**Maximum zone-centre phonon frequency without LO shift, minimum optical phonon frequency and mean nearest-neighbour distance computed for crystals of space group P6/mmm**

The chgnet package was used to calculate the maximum zone-centre phonon frequency without LO shift, minimum optical phonon frequency and mean nearest-neighbour distance of 15 crystals of space group P6/mmm with CHGNet 0.3.0, and the results were entered in the table. Unlike the other columns, the mean atomic mass was derived from the formula rather than calculated.

| crystal | max. phonon at Γ, no LO shift (cm⁻¹) | min. optical phonon at Γ (cm⁻¹) | mean atomic mass (u) | mean nearest-neighbour distance (Å) |
|---|---|---|---|---|
| AlB2 | 745 | 43.60 | 16.20 | 1.9518 |
| ScB2 | 569 | 280.20 | 22.19 | 2.0547 |
| TiB2 | 636 | 216.02 | 23.16 | 1.9610 |
| MnB2 | 706 | 99.82 | 25.52 | 1.9076 |
| YB2 | 423 | 228.88 | 36.84 | 2.1743 |
| NbB2 | 497 | 121.04 | 38.18 | 2.0154 |
| Ti | 81 | -47.73 | 47.87 | 2.7185 |
| LuB2 | 459 | 269.52 | 65.53 | 2.1192 |
| HfB2 | 768 | 231.69 | 66.70 | 2.0503 |
| TaB2 | 626 | -107.56 | 67.52 | 1.9952 |
| LaNi2 | 194 | 84.78 | 85.43 | 2.6075 |
| LaGa2 | 83 | 30.62 | 92.79 | 2.8016 |
| LaAu2 | 82 | 13.46 | 177.62 | 2.9691 |
| Hf | 88 | -44.24 | 178.49 | 2.9455 |
| LaHg2 | 78 | 13.91 | 180.03 | 3.1247 |

The table showed a tendency for crystals of higher maximum zone-centre phonon frequency without LO shift to have a smaller mean nearest-neighbour distance. The tendency did not hold for HfB2 and TiB2. With a higher maximum zone-centre phonon frequency without LO shift (768 cm⁻¹ against 636 cm⁻¹), HfB2 nevertheless had the larger mean nearest-neighbour distance of the two (2.0503 Å against 1.9610 Å). Hf and Ti likewise did not follow the tendency: with 88 cm⁻¹ against 81 cm⁻¹, Hf had the higher maximum zone-centre phonon frequency without LO shift, while its mean nearest-neighbour distance was larger, at 2.9455 Å against 2.7185 Å for Ti. Where the table gave a negative phonon frequency, that frequency was imaginary, and the structure was therefore not stable in this form.